The lattice parameter a and minimum optical phonon frequency of 6 crystals of space group Cmcm that contain oxygen were calculated with CHGNet 0.3.0, using the chgnet package, and are collected in the table. The mean atomic mass is not a result of the calculations but follows directly from the chemical formula.

```
crystal,a (Å),min. optical phonon at Γ (cm⁻¹),mean atomic mass (u)
MgSeO4,5.5258,98,27.88
CuSeO4,5.6157,-38,34.42
CdSeO4,5.6995,-39,42.56
BiAsO4,5.7798,-102,57.98
K2SeOF4,6.0796,-26,31.14
NbAsO4,6.9390,-173,38.64
```

With 98 cm⁻¹, MgSeO4 shows the highest minimum optical phonon frequency of the crystals listed, whereas NbAsO4 shows the lowest minimum optical phonon frequency, -173 cm⁻¹. Across the table, mean atomic mass and minimum optical phonon frequency tend to run in opposite directions: crystals with a higher mean atomic mass mostly have a lower minimum optical phonon frequency. Comparing CdSeO4 with NbAsO4 gives a counterexample. The mean atomic mass of CdSeO4 (42.56 u) exceeds that of NbAsO4 (38.64 u), while the minimum optical phonon frequency of CdSeO4 (-39 cm⁻¹) is higher than that of NbAsO4 (-173 cm⁻¹). Imaginary phonon frequencies are listed in the table as negative values. Each such entry indicates that the structure is not stable in this form.